The minimum direct gaps shown below were not measured but calculated, with GLLB-SC in GPAW 26.7.0, for 11 crystals that contain tungsten. For these calculations we started from crystal structures that had been relaxed with rev-vdW-DF2. One column needs no calculation at all: the mean atomic mass comes straight from the formula of each crystal.

| crystal | mean atomic mass (u) | minimum direct gap (eV) |
|---|---|---|
| WMoO6 (Pm) | 47.0 | 3.7 |
| WS2 (R3m) | 82.7 | 2.3 |
| W2Mo2TeSe7 (Pm) | 103.3 | 1.6 |
| WMoTe2SeS (P3m1) | 107.7 | 1.0 |
| W4Se7S (P3m1) | 110.0 | 1.4 |
| WSe2 (P6_3/mmc) | 113.9 | 1.9 |
| WTeS (P-3m1) | 114.5 | 1.6 |
| WTeS (Pm) | 114.5 | 1.0 |
| W2TeSe3 (P3m1) | 122.0 | 1.5 |
| WMoTe4 (Cm) | 131.7 | 1.4 |
| W4Te7Se (P3m1) | 142.3 | 0.9 |

As a rule of thumb for this table, a higher mean atomic mass mostly comes with a smaller minimum direct gap, even if not every pair of crystals follows it. An exception can be found in WTeS (P-3m1) and WMoTe2SeS. With 114.5 u, WTeS (P-3m1) has a higher mean atomic mass than WMoTe2SeS with 107.7 u, yet its minimum direct gap (1.6 eV) is larger than the minimum direct gap of WMoTe2SeS (1.0 eV). A second exception comes from WMoTe4 and WTeS (Pm). Of the two, WMoTe4 has the higher mean atomic mass, 131.7 u against 114.5 u, yet its minimum direct gap of 1.4 eV is larger than the 1.0 eV of WTeS (Pm). Averaged over the 7 crystals that contain tellurium, the minimum direct gap is 1.3 eV. For all the other crystals, the average is 2.3 eV.